**Volume per atom, band gap and effective hole mass computed for a set of crystals that contain silicon**

The values of volume per atom, band gap and effective hole mass shown here for 10 crystals that contain silicon were obtained from calculations with PBE+D3(BJ), run in GPAW.

```
crystal,volume per atom (Å³),band gap (eV),hole mass (mₑ)
SiGeP2 (Cm),19.48,0.337,0.31
Si3Ge3As2P4 (Cm),20.45,0.411,0.31
Si2AsP (Cm),20.66,0.675,0.47
SiSnS4 (P3m1),20.14,0.796,0.71
SiC (zinc blende),10.35,1.351,0.50
SiSe2 (Ibam),26.83,1.435,1.18
Si4SnC5 (I-4),11.27,1.636,0.48
SiSeS (Pban),25.45,1.818,1.20
SiSeS (Pbam),25.44,1.919,1.24
Si4PbC5 (I-4),11.54,1.935,0.49
```

On the whole, band gap and effective hole mass rise together in this table: where the band gap is larger, the effective hole mass is mostly larger too. The comparison of Si4SnC5 with SiSnS4 runs against the tendency: the band gap of Si4SnC5 is larger (1.636 eV against 0.796 eV), whereas its effective hole mass is smaller (0.48 mₑ against 0.71 mₑ). Here, too, the tendency does not hold. For Si4PbC5, the band gap is larger than for SiSe2 (1.935 eV and 1.435 eV), whereas the effective hole mass is smaller (0.49 mₑ and 1.18 mₑ). Of all the entries, Si4PbC5 reaches the largest band gap and SiGeP2 the smallest, with 1.935 eV and 0.337 eV respectively. Of the crystals in the table, 3 contain phosphorus. Their mean band gap is 0.474 eV, against 1.556 eV for the others. For SiSeS (Pbam) and Si4PbC5, the band gap is nearly equal (1.919 eV against 1.935 eV), whereas the effective hole mass differs markedly (1.24 mₑ against 0.49 mₑ). The band gaps obtained with PBE+D3(BJ) are usually somewhat smaller than the measured ones.